Table of density and mean nearest-neighbour distance for crystals of space group R-3m

The table below lists the density and mean nearest-neighbour distance of 9 crystals of space group R-3m, calculated with EAM in LAMMPS 22 Jul 2025. Values of the mean atomic mass come from the chemical formula alone and are not outputs of the calculations.

<table>
<tr><th>crystal</th><th>density (g/cm³)</th><th>mean atomic mass (u)</th><th>mean nearest-neighbour distance (Å)</th></tr>
<tr><td>CoAu</td><td>15.011</td><td>127.95</td><td>2.681</td></tr>
<tr><td>FeCo2Pd4</td><td>10.558</td><td>85.63</td><td>2.636</td></tr>
<tr><td>Al2Cu3Ag3</td><td>7.672</td><td>71.03</td><td>2.594</td></tr>
<tr><td>FeCo2Ni4</td><td>8.760</td><td>58.35</td><td>2.495</td></tr>
<tr><td>NiCu2Pt</td><td>13.066</td><td>95.22</td><td>2.528</td></tr>
<tr><td>AlCu2Ag</td><td>7.444</td><td>65.49</td><td>2.608</td></tr>
<tr><td>Ni</td><td>8.947</td><td>58.69</td><td>2.487</td></tr>
<tr><td>FeCo2Pt4</td><td>17.174</td><td>136.29</td><td>2.609</td></tr>
<tr><td>AlAg4</td><td>9.009</td><td>91.69</td><td>2.873</td></tr>
</table>

Among these crystals, FeCo2Pt4 shows the highest density (17.174 g/cm³), while AlCu2Ag shows the lowest (7.444 g/cm³). There is a general tendency for the mean atomic mass to be higher when the density is higher.

Compared with AlCu2Ag, FeCo2Ni4 has a higher density (8.760 g/cm³ versus 7.444 g/cm³) but a lower mean atomic mass (58.35 u versus 65.49 u), contrary to the general pattern. Because density is mean atomic mass divided by volume per atom, heavier atoms can be outweighed by a larger volume. This is the case for AlCu2Ag, whose atoms take up 14.6 Å³ each against 11.1 Å³ in FeCo2Ni4, making it the less dense crystal. With almost equal density values of 8.947 g/cm³ and 9.009 g/cm³, Ni and AlAg4 nevertheless show distinctly different mean atomic mass values, 58.69 u and 91.69 u. Along FeCo2Ni4 8.760 g/cm³, FeCo2Pd4 10.558 g/cm³, FeCo2Pt4 17.174 g/cm³, where a single element is exchanged for the one below it in the periodic table, every step brings an increase in density.